**Films with (111) faces compared by electron affinity, ionisation energy and band gap**

Below are 6 films with (111) faces with their electron affinity, ionisation energy and band gap. The values come from PBE calculations in VASP 6.6.1.

| crystal | crystal structure | film | electron affinity (eV) | ionisation energy (eV) | band gap (eV) |
|---|---|---|---|---|---|
| C(111) | diamond | 22.7 Å, H-capped | 0.83 | 3.411 | 2.580 |
| K2PtBr6(111) | Fm-3m | 6.1 Å | 4.71 | 6.289 | 1.582 |
| Mg3P2(111) | Pn-3m | 3.5 Å | 3.06 | 4.223 | 1.167 |
| Si3Br(111) | – | 10 Å, H-capped, Br at the surface | 4.45 | 5.351 | 0.905 |
| Ge(111) | diamond | 13.3 Å, H-capped | 4.19 | 4.434 | 0.247 |
| Mg2Sn(111) | antifluorite | 15.7 Å | 3.19 | 3.348 | 0.156 |

- Where the electron affinity is larger, the ionisation energy is mostly higher too.
- The tendency does not hold for Mg2Sn(111) and C(111). Although Mg2Sn(111) has the larger electron affinity of the two (3.19 eV, 0.83 eV), its ionisation energy of 3.348 eV is lower than the 3.411 eV of C(111).
- K2PtBr6(111) has the largest electron affinity in the table (4.71 eV) and C(111) the smallest (0.83 eV).